Crystals with the bcc structure compared by Fermi velocity and density of states near the Fermi level

Below are the Fermi velocity and density of states near the Fermi level of 20 crystals with the bcc structure. Each value was computed with PBE in Elk. The structures were not relaxed with the method used here but were obtained earlier with PBEsol.

| crystal | mean Fermi velocity (×10⁵ m/s) | DOS within 0.2 eV of the Fermi level (states/eV per atom) |
|---|---|---|
| Hf | 4.176 | 1.754 |
| V | 4.082 | 1.710 |
| Ag | 13.788 | 0.279 |
| Sc | 2.336 | 2.499 |
| Rb | 7.300 | 0.893 |
| Pb | 13.412 | 0.575 |
| Li | 8.385 | 0.480 |
| Mn | 2.935 | 1.981 |
| Cs | 5.287 | 1.283 |
| K | 8.378 | 0.727 |
| Ga | 16.320 | 0.404 |
| Ti | 3.124 | 2.169 |
| Co | 3.331 | 1.419 |
| Fe | 4.191 | 0.934 |
| Au | 14.022 | 0.283 |
| Ru | 3.795 | 1.912 |
| Cu | 10.800 | 0.309 |
| Ta | 6.113 | 1.305 |
| Sr | 2.880 | 1.145 |
| Nb | 5.747 | 1.469 |

Of the crystals listed, Sc has the highest density of states near the Fermi level, 2.499 states/eV per atom, and Ag has the lowest, 0.279 states/eV per atom. Sorted by Fermi velocity, the crystals fall roughly into the reverse order by density of states near the Fermi level. A higher Fermi velocity usually comes with a lower density of states near the Fermi level. Compare Hf (Fermi velocity 4.176 ×10⁵ m/s, density of states near the Fermi level 1.754 states/eV per atom) with Sr (Fermi velocity 2.880 ×10⁵ m/s, density of states near the Fermi level 1.145 states/eV per atom). The Fermi velocity is higher for Hf, but the density of states near the Fermi level is higher, contrary to the tendency. Another exception is Ta. Its Fermi velocity of 6.113 ×10⁵ m/s is higher than the 4.191 ×10⁵ m/s of Fe, yet its density of states near the Fermi level, 1.305 states/eV per atom, is higher than that of Fe (0.934 states/eV per atom).